Table of minimum optical phonon frequency and lattice parameter b for crystals of space group Pm that contain antimony

This table gives calculated values of the minimum optical phonon frequency and lattice parameter b for 9 crystals of space group Pm that contain antimony. All values come from MACE-MPA-0+D3(BJ) calculations run in MACE 0.3.16.

| crystal | min. optical phonon at Γ (cm⁻¹) | b (Å) |
|---|---|---|
| Ta3SbO10 | 15 | 3.895 |
| BiSb3Te4Se2 | 48 | 4.211 |
| GaIn3Sb4 | 32 | 4.540 |
| Al2Ga2Sb3P | 52 | 4.201 |
| LiNbAlSbO6 | −132 | 3.726 |
| Bi3SbTe4Se2 | 42 | 4.259 |
| Sb2Te2Se | 51 | 4.205 |
| In3SbAs2 | 30 | 4.434 |
| Ga2In2SbAs3 | 48 | 4.243 |

The lattice parameter b ranges from 3.726 Å for LiNbAlSbO6 to 4.540 Å for GaIn3Sb4. In this table, the lattice parameter b and the minimum optical phonon frequency show no clear relation. Averaged over the 3 crystals that contain indium, the lattice parameter b comes to 4.406 Å. The other crystals average 4.083 Å. Frequencies listed with a minus sign are imaginary frequencies. When one appears, the structure is not stable in the form given here.